Calculated here with PBE in ABINIT: band gap, effective hole mass and effective electron mass of 8 crystals of space group P3m1, one row per crystal.

| crystal | band gap (eV) | hole mass (mₑ) | electron mass (mₑ) |
|---|---|---|---|
| MgZn5Cd2Te8 | 0.883 | 0.269 | 0.084 |
| Al5GaAs6 | 1.171 | 0.207 | 0.091 |
| Na3Li3Sb2 | 0.903 | 0.323 | 0.119 |
| Al5Ga2BN8 | 2.947 | 0.732 | 0.310 |
| Y2Al5BN8 | 1.538 | 0.909 | 0.334 |
| GaAl3N4 | 3.211 | 0.718 | 0.269 |
| AlGa2N3 | 2.174 | 0.585 | 0.212 |
| ScGaIn2N4 | 0.816 | 0.648 | 0.141 |

GaAl3N4 has the largest band gap of the set, 3.211 eV, while the smallest band gap is that of ScGaIn2N4, 0.816 eV. Crystals with a larger band gap tend to have a larger effective electron mass as well, though not in every case. Not every pair follows the tendency. The band gap of Al5GaAs6 is larger than that of ScGaIn2N4 (1.171 eV versus 0.816 eV), while its effective electron mass of 0.091 mₑ is smaller than the 0.141 mₑ of ScGaIn2N4. Also off the trend are GaAl3N4 and Y2Al5BN8. The band gap of GaAl3N4 is larger (3.211 eV against 1.538 eV), while its effective electron mass is smaller than that of Y2Al5BN8 (0.269 mₑ against 0.334 mₑ). Averaged over the 5 crystals that contain aluminium, the band gap is 2.208 eV. The remaining crystals average 0.867 eV.